Listed here are 14 crystals of space group R-3m that contain sulfur with their formation energies, as calculated with PBE in GPAW. Unlike the other columns, the mean atomic mass comes from the formula and not from any calculation.

| crystal | formation energy (eV/atom) | mean atomic mass (u) |
|---|---|---|
| Pb2TeS | -0.45 | 143.51 |
| CrAuS2 | -0.52 | 78.27 |
| Ni3Bi3S8 | -0.17 | 75.68 |
| InAgS2 | -0.35 | 71.70 |
| Ta3Fe3S8 | -0.63 | 69.06 |
| Sn2SeS3 | -0.37 | 68.76 |
| AgAsS2 | -0.04 | 61.73 |
| CuInS2 | -0.40 | 60.62 |
| RbYS2 | -1.90 | 59.62 |
| MoSn3S8 | -0.38 | 59.05 |
| Ni2SeS | -0.18 | 57.10 |
| Fe3Ru3S8 | -0.31 | 51.94 |
| KYS2 | -1.93 | 48.03 |
| NaYS2 | -1.89 | 44.00 |

Sorting the crystals by mean atomic mass brings no clear order into their formation energy. In the series NaYS2 -1.89 eV/atom, KYS2 -1.93 eV/atom, RbYS2 -1.90 eV/atom a single element descends its group, and the formation energy rises at some steps and falls at others.